Crystals of the CsCl type that contain indium: computed product of resistivity and mean free path, mean nearest-neighbour distance and Drude plasma energy

Here are the calculated product of resistivity and mean free path, mean nearest-neighbour distance and Drude plasma energy for 6 crystals of the CsCl type that contain indium, obtained with PBE in Quantum ESPRESSO 7.5.

```
crystal  resistivity × mean free path (×10⁻¹⁶ Ω m²)  mean nearest-neighbour distance (Å)  Drude plasma energy (eV)
InMo                                          7.356                                 2.87                       6.0
InPd                                          8.937                                 2.86                       7.5
TaIn                                          7.329                                 2.95                       6.0
InRh                                         12.438                                 2.80                       4.8
InW                                           7.373                                 2.88                       6.3
InSb                                          7.194                                 3.29                       9.3
```

- The mean nearest-neighbour distance is largest for InSb (3.29 Å) and smallest for InRh (2.80 Å).
- On the whole, the mean nearest-neighbour distance is smaller where the product of resistivity and mean free path is larger.
- InW and InMo go against this. The product of resistivity and mean free path of InW is larger (7.373 ×10⁻¹⁶ Ω m² against 7.356 ×10⁻¹⁶ Ω m²), but its mean nearest-neighbour distance is larger (2.88 Å against 2.87 Å).